Computed electron affinity, band gap and ionisation energy of films that contain gallium

Using GPAW 26.7.0 and PBE, the electron affinity, band gap and ionisation energy were calculated for 11 films that contain gallium. The results are tabulated below. All calculations start from structures relaxed with PBEsol.

| crystal | crystal structure | film | electron affinity (eV) | band gap (eV) | ionisation energy (eV) |
|---|---|---|---|---|---|
| GaN(001) | rock salt | 12.7 Å | 4.4 | 0.3 | 4.679 |
| GaCuSe2(110) | I-42d | 4.0 Å | 3.4 | 1.9 | 5.316 |
| AlGaAsN(11-20) | R3m | 3.5 Å | 3.1 | 2.2 | 5.325 |
| AlGa2AsP2(010) | Cm | 5.9 Å | 5.0 | 0.4 | 5.365 |
| GaAlP2(11-20) | R3m | 5.8 Å | 5.0 | 0.4 | 5.471 |
| AlGaInP3(11-20) | P3m1 | 4.0 Å | 3.5 | 2.0 | 5.571 |
| GaAlN2(11-20) | P3m1 | 7.9 Å | 3.5 | 2.2 | 5.699 |
| Al3GaP4(010) | Cm | 3.9 Å | 3.8 | 2.2 | 5.943 |
| YGaO3(001) | C2/m | 12.0 Å | 4.6 | 1.9 | 6.527 |
| AlGaO3(100) | C2/m | 17.5 Å | 3.6 | 3.3 | 6.817 |
| Ga2O3(10-11) | R-3c | 4.1 Å | 4.7 | 2.3 | 7.011 |

The highest ionisation energy in the table belongs to Ga2O3(10-11) (7.011 eV), and the lowest to GaN(001) (4.679 eV). In general, the band gap rises with the ionisation energy, though not in every case. One departure concerns YGaO3(001) and AlGaAsN(11-20). The ionisation energy is 6.527 eV for YGaO3(001) and 5.325 eV for AlGaAsN(11-20), while the band gap is 1.9 eV and 2.2 eV respectively, so the band gap of YGaO3(001) is smaller despite the higher ionisation energy. The 3 crystals that contain oxygen have a mean ionisation energy of 6.785 eV, compared with 5.421 eV for the others. With ionisation energies of 5.325 eV and 5.365 eV, AlGaAsN(11-20) and AlGa2AsP2(010) are nearly alike in this respect, but their band gaps, 2.2 eV and 0.4 eV, are clearly apart.